Table of computed elastic constant C11 and density for crystals of the Cu3Au type

Listed below are 18 crystals of the Cu3Au type together with their elastic constant C11 and density. These quantities were computed with PBEsol, and the calculations were run in Quantum ESPRESSO.

<table>
<tr><th>crystal</th><th>C11 (GPa)</th><th>density (g/cm³)</th></tr>
<tr><td>Ru3W</td><td>508.34</td><td>14.6</td></tr>
<tr><td>TiIr3</td><td>484.44</td><td>18.4</td></tr>
<tr><td>ZrPt3</td><td>381.33</td><td>17.7</td></tr>
<tr><td>MnNi3</td><td>294.68</td><td>8.9</td></tr>
<tr><td>ScRh3</td><td>284.75</td><td>10.1</td></tr>
<tr><td>Cu3Pt</td><td>251.15</td><td>13.1</td></tr>
<tr><td>ScPd3</td><td>230.30</td><td>9.9</td></tr>
<tr><td>NiCu3</td><td>228.71</td><td>9.4</td></tr>
<tr><td>Ti3Hg</td><td>179.29</td><td>8.4</td></tr>
<tr><td>CdAu3</td><td>166.31</td><td>16.7</td></tr>
<tr><td>CuAg3</td><td>157.97</td><td>10.4</td></tr>
<tr><td>NiHg3</td><td>117.60</td><td>15.2</td></tr>
<tr><td>ZrCd3</td><td>114.56</td><td>8.7</td></tr>
<tr><td>YIn3</td><td>100.29</td><td>7.6</td></tr>
<tr><td>In3Pd</td><td>96.65</td><td>9.1</td></tr>
<tr><td>LaSn3</td><td>93.84</td><td>7.8</td></tr>
<tr><td>NaGe3</td><td>77.00</td><td>5.3</td></tr>
<tr><td>La3Pb</td><td>68.50</td><td>8.4</td></tr>
</table>

The table shows a tendency for the density to increase along with the elastic constant C11, such that crystals with a higher elastic constant C11 mostly have a higher density. One deviation concerns MnNi3 and NiHg3. The elastic constant C11 is higher for MnNi3, at 294.68 GPa against 117.60 GPa, but the density of MnNi3, 8.9 g/cm³, is lower than that of NiHg3, 15.2 g/cm³.